Maximum gap near the Fermi level and maximum shift of a host atom: results for sulfur interstitials in crystals that contain sulfur

Below are 12 sulfur interstitials in crystals that contain sulfur with their maximum gap near the Fermi level and maximum shift of a host atom. We computed them with PBE+D3(BJ), using GPAW.

| crystal | crystal structure | defect | max. gap near the Fermi level (eV) | max. shift of a host atom (Å) |
|---|---|---|---|---|
| Ga4TeSe2S | P3m1 | S interstitial, cell of 33 atoms | 0.412 | 1.362 |
| GaS | R-3m | S interstitial, cell of 29 atoms | 1.540 | 1.216 |
| Ga3InSe3S | P3m1 | S interstitial, cell of 33 atoms | 0.572 | 1.103 |
| ZrHfSeS3 | P3m1 | S interstitial, cell of 25 atoms | 0.477 | 1.044 |
| ZrHfS4 | P-3m1 | S interstitial, cell of 37 atoms | 0.351 | 1.038 |
| ZrTiS4 | P-3m1 | S interstitial, +1% biaxial strain in the (0001) plane, cell of 25 atoms | 0.521 | 1.031 |
| Ga2SeS | R3m | S interstitial, cell of 53 atoms | 1.030 | 1.019 |
| Mo2SeS3 | P3m1 | S interstitial, cell of 25 atoms | 0.305 | 0.997 |
| W2SeS3 | P3m1 | S interstitial, cell of 25 atoms | 0.287 | 0.992 |
| MoSeS | P6_3mc | S interstitial, cell of 25 atoms | 0.266 | 0.990 |
| Ga8Se5S3 | Cm | S interstitial, cell of 33 atoms | 0.894 | 0.810 |
| GaInS2 | P-6m2 | S interstitial, cell of 33 atoms | 0.839 | 0.796 |

Of all crystals here, the S interstitial in GaS has the largest maximum gap near the Fermi level (1.540 eV) and the S interstitial in MoSeS the smallest maximum gap near the Fermi level (0.266 eV). Sorted by maximum gap near the Fermi level, the crystals show no clear pattern in maximum shift of a host atom. The mean maximum gap near the Fermi level is 0.881 eV for the 6 crystals that contain gallium and 0.368 eV for the rest.